Each row of the table is one of 11 crystals of space group P-6m2, and the columns give the formation energy, minimum optical phonon frequency, maximum zone-centre phonon frequency without LO shift and volume per atom. These values were obtained by calculation with MACE-MPA-0 in MACE.

```
crystal,formation energy (eV/atom),min. optical phonon at Γ (cm⁻¹),"max. phonon at Γ, no LO shift (cm⁻¹)",volume per atom (Å³)
Ga2CdSnO6,-1.358,-204.0,642.3,13.31
ZrW4C5,-0.120,69.2,628.9,10.77
ZrHfN2,-1.746,149.3,604.6,11.96
ScTaNO,-2.107,79.7,540.1,10.80
ScTaBO,-1.387,81.9,531.0,11.82
SiGe3,0.019,59.6,391.5,22.71
SrAg4CS,0.471,-141.1,384.9,21.57
SrAlGe,-0.471,-30.2,305.8,25.64
K6CO,0.316,-154.7,271.8,31.25
LiScS2,-1.600,94.0,270.5,21.16
MnCoSeS,-0.290,-42.5,199.5,15.90
```

The highest formation energy belongs to SrAg4CS (0.471 eV/atom), the lowest to ScTaNO (−2.107 eV/atom). In this table, minimum optical phonon frequency and formation energy tend to pull against each other, with a higher minimum optical phonon frequency in most cases pairing with a lower formation energy. The trend breaks for SiGe3 and Ga2CdSnO6: SiGe3 has a higher minimum optical phonon frequency (59.6 cm⁻¹, against −204.0 cm⁻¹ for Ga2CdSnO6), but the formation energy of SiGe3 is higher, at 0.019 eV/atom against −1.358 eV/atom. A mean formation energy of 0.222 eV/atom for the 3 crystals that contain carbon stands against −1.117 eV/atom for all the others. In the table of phonon frequencies, a negative value stands for an imaginary frequency. An imaginary frequency means that the structure is not stable in this form.